We calculated the band gaps of 10 crystals of space group Amm2. The calculations used PBE and were run in CP2K 2026.2. These calculations start from structures relaxed with a different method, PBEsol. The mean atomic mass column is not computed. It is fixed by the chemical formula.

\begin{tabular}{lrr}
\hline
crystal & mean atomic mass (u) & band gap (eV) \\
\hline
GePN3 & 29.1 & 0.76 \\
SnPN3 & 38.3 & 1.42 \\
Zr2TiSn3O9 & 48.7 & 1.98 \\
Al3BAs4 & 48.9 & 0.43 \\
PbPN3 & 56.0 & 0.48 \\
Al4Sb3P & 63.0 & 0.35 \\
CaHf2PbO6 & 70.0 & 3.23 \\
Ta2NbC3 & 81.8 & 0.00 \\
Ni5AuSn2 & 91.0 & 0.00 \\
Sr2Zn5Pt5 & 123.1 & 0.00 \\
\hline
\end{tabular}

Only one element differs along GePN3 0.76 eV, SnPN3 1.42 eV, PbPN3 0.48 eV, each time one row further down the group. The band gap goes up at some steps and down at others. As a tendency, the band gap is smaller in crystals whose mean atomic mass is higher. CaHf2PbO6 and GePN3 break the tendency. With 70.0 u, CaHf2PbO6 has a higher mean atomic mass than GePN3, which has 29.1 u. Yet the band gap of CaHf2PbO6, 3.23 eV, is larger than that of GePN3, 0.76 eV. Zr2TiSn3O9 and Al3BAs4 are close in mean atomic mass, at 48.7 u and 48.9 u. In band gap they are far apart, at 1.98 eV and 0.43 eV.